Computed minimum direct gaps for crystals of space group P3m1

The table below lists the minimum direct gaps of 8 crystals of space group P3m1, which I calculated with HSE03 in VASP. The structures used here are those obtained from an earlier relaxation with r2SCAN. I derived the mean atomic mass from the chemical formula, not from the calculations.

\begin{tabular}{lrr}
\hline
crystal & minimum direct gap (eV) & mean atomic mass (u) \\
\hline
ZnHgTeSe & 0.433 & 118.1 \\
In6As5P & 0.396 & 91.2 \\
Ga6As5P & 1.279 & 68.7 \\
Al6As5P & 2.358 & 47.3 \\
MgSnN2 & 0.529 & 42.8 \\
GeC & 4.018 & 42.3 \\
GeSnC4 & 0.540 & 39.9 \\
MgSiN2 & 2.713 & 20.1 \\
\hline
\end{tabular}

The smallest minimum direct gap in this set is that of In6As5P (0.396 eV), and the largest is that of GeC (4.018 eV). Looking at the minimum direct gaps and mean atomic masses together, a larger minimum direct gap is mostly accompanied by a lower mean atomic mass. The tendency does not hold for Ga6As5P and MgSnN2. The minimum direct gap of Ga6As5P is larger (1.279 eV, against 0.529 eV for MgSnN2). Its mean atomic mass is higher (68.7 u, against 42.8 u). For the series Al6As5P 2.358 eV, Ga6As5P 1.279 eV, In6As5P 0.396 eV, in which a single element moves down its group, I find a minimum direct gap that decreases at each step.